Calculations with HSE06 in VASP supply the net spin moments per atom of 12 crystals that contain gallium, which the following table sets side by side. All calculations start from crystal structures that PBEsol has already relaxed. The mean atomic mass does not come from the calculations. It follows directly from the chemical formula.

<table>
<tr><th>crystal</th><th>mean atomic mass (u)</th><th>net moment per atom (μB)</th></tr>
<tr><td>GaFe3O6 (R3)</td><td>33</td><td>0.50</td></tr>
<tr><td>Mn2GaAgTe4 (I-42m)</td><td>100</td><td>1.25</td></tr>
<tr><td>GdAlGa2O6 (R3)</td><td>42</td><td>0.70</td></tr>
<tr><td>GdGa3O6 (C2/m)</td><td>46</td><td>0.70</td></tr>
<tr><td>Gd2AlGaO6 (R3)</td><td>51</td><td>1.40</td></tr>
<tr><td>Mn3GaN (Pm-3m)</td><td>50</td><td>1.84</td></tr>
<tr><td>DyGa5Co (P4/mmm)</td><td>81</td><td>0.73</td></tr>
<tr><td>CeGaO3 (cubic perovskite)</td><td>52</td><td>0.20</td></tr>
<tr><td>GaFeBi2O6 (R3)</td><td>64</td><td>0.50</td></tr>
<tr><td>GaFeSb2O6 (R3)</td><td>47</td><td>0.50</td></tr>
<tr><td>Cr3GaP (Pm-3m)</td><td>51</td><td>1.85</td></tr>
<tr><td>Cr2GaCuSe6 (R3)</td><td>71</td><td>0.45</td></tr>
</table>

The mean atomic masses scatter without a clear trend when we order the crystals by net spin moment per atom. The largest net spin moment per atom belongs to Cr3GaP (1.85 μB) and the smallest to CeGaO3 (0.20 μB). Among the crystals, 7 contain oxygen. Their mean net spin moment per atom is 0.64 μB, against 1.22 μB for all the others.